# Calculated effective hole mass and volume per atom of crystals that contain arsenic

VASP calculations at the PBEsol+U level were carried out for 7 crystals that contain arsenic, and the resulting effective hole mass and volume per atom are tabulated below.

```
crystal         structure  hole mass (mₑ)  volume per atom (Å³)
MgAs2O6              C2/m            3.03                12.442
FeAsI              Pmn2_1            0.46                18.982
MgZnSi2Sb2As2          C2            0.15                25.281
ZnSiSbAs       I2_12_12_1            0.10                24.091
ZnSiAs2             I-42d            0.17                21.137
AlCuAsCl              R3m            0.29                21.288
ZnSnAsP        I2_12_12_1            0.10                23.378
```

Crystals with a larger volume per atom tend to have a smaller effective hole mass. This tendency is not followed by MgZnSi2Sb2As2 and ZnSnAsP. Although MgZnSi2Sb2As2 has the larger volume per atom (25.281 Å³ against 23.378 Å³), its effective hole mass is larger (0.15 mₑ against 0.10 mₑ). Of all entries, the volume per atom is largest for MgZnSi2Sb2As2 (25.281 Å³) and smallest for MgAs2O6 (12.442 Å³). Averaged over the 4 crystals that contain zinc, the volume per atom is 23.472 Å³. For the other crystals the average is 17.571 Å³.